# Films that contain silicon: electron affinity, surface energy relative to the bulk and H2, ionisation energy and band gap

Below you will find 10 films that contain silicon. Their electron affinity, surface energy relative to the bulk and H2, ionisation energy and band gap were computed with PBEsol in Quantum ESPRESSO 7.5.

| crystal | crystal structure | film | electron affinity (eV) | surface energy against bulk and H2 (J/m²) | ionisation energy (eV) | band gap (eV) |
|---|---|---|---|---|---|---|
| Si3Sn(100) | P2/m | 22.8 Å, H-capped | 4.1 | 0.26 | 4.28 | 0.182 |
| Si3Ge(100) | Pmn2_1 | 11.6 Å, H-capped | 3.7 | 0.19 | 4.54 | 0.852 |
| Si3Ge2C(100) | I-4m2 | 5.5 Å, H-capped | 3.7 | −0.19 | 4.15 | 0.467 |
| Si3Ge2Sn(100) | Imm2 | 8.0 Å, H-capped | 3.6 | 0.23 | 4.40 | 0.811 |
| Si4GeSn(010) | Imm2 | 6.0 Å, H-capped | 3.6 | 0.22 | 4.55 | 0.993 |
| Si5C(100) | I-4m2 | 3.6 Å, H-capped | 3.5 | −0.16 | 4.31 | 0.833 |
| SiGe(110) | zinc blende | 7.9 Å, H-capped | 3.4 | 0.22 | 4.54 | 1.144 |
| Si2Ge3Sn(010) | Imm2 | 6.1 Å, H-capped | 3.3 | 0.23 | 4.24 | 0.902 |
| SiSn(110) | zinc blende | 6.4 Å, H-capped | 3.3 | 0.29 | 4.68 | 1.406 |
| SiC(10-10) | wurtzite | 5.3 Å, H-capped | 1.8 | −0.02 | 5.06 | 3.275 |

Crystals with a larger band gap tend to have a smaller electron affinity, though not in every case. Compare Si3Ge(100) with Si3Ge2Sn(100): Si3Ge(100) has a larger band gap (0.852 eV versus 0.811 eV), and still its electron affinity of 3.7 eV is larger than the 3.6 eV of Si3Ge2Sn(100). Among these crystals, Si3Sn(100) has the largest electron affinity (4.1 eV) and SiC(10-10) the smallest (1.8 eV). The 3 crystals that contain carbon have a mean electron affinity of 3.0 eV. For the others the mean is 3.6 eV.